My calculations with MACE-MPA-0 in MACE gave the lattice parameter a and density of the 20 crystals with the spinel structure shown in the table. The mean atomic mass in the table is not a result of my calculations. It follows directly from the formula of each crystal.

```
crystal,a (Å),density (g/cm³),mean atomic mass (u)
Mn2ZnTe4,11.60,5.8,98.0
Y2CdSe4,11.87,4.8,86.6
In2HgS4,11.03,5.5,79.8
MgIr2O4,8.70,9.6,67.5
Hf2SiN4,8.65,9.1,63.0
Fe2HgS4,9.98,5.9,62.9
CuRh2S4,9.89,5.5,56.8
Al2HgS4,10.38,4.6,54.7
Cr2CdS4,10.32,4.2,49.2
Cu2SnO4,8.68,6.3,44.3
Cr2CuS4,9.90,4.1,42.3
MgRh2O4,8.66,6.0,42.0
Sc2ZnS4,10.55,3.2,40.5
LiCo2S4,9.64,3.8,36.1
ZnNi2O4,8.30,5.7,35.3
ZnCr2O4,8.47,5.1,33.3
Ti2CoO4,8.52,4.7,31.2
MgCo2O4,8.24,4.9,29.5
Si2GeN4,7.94,4.9,26.4
LiTi2O4,8.44,3.7,23.8
```

- Of all the crystals in the table, Y2CdSe4 has the largest lattice parameter a (11.87 Å) and Si2GeN4 the smallest (7.94 Å).
- When I compared the lattice parameter a with the mean atomic mass, a larger lattice parameter a was most of the time linked to a higher mean atomic mass.
- I noticed at least one case that does not fit. With 10.55 Å, the lattice parameter a of Sc2ZnS4 is larger than the 8.65 Å of Hf2SiN4, but the mean atomic mass of Sc2ZnS4 is lower, at 40.5 u against 63.0 u.
- A further exception in my data is Cr2CdS4 compared with MgIr2O4. Although the lattice parameter a of Cr2CdS4 is larger (10.32 Å, against 8.70 Å for MgIr2O4), its mean atomic mass is lower, at 49.2 u compared with 67.5 u.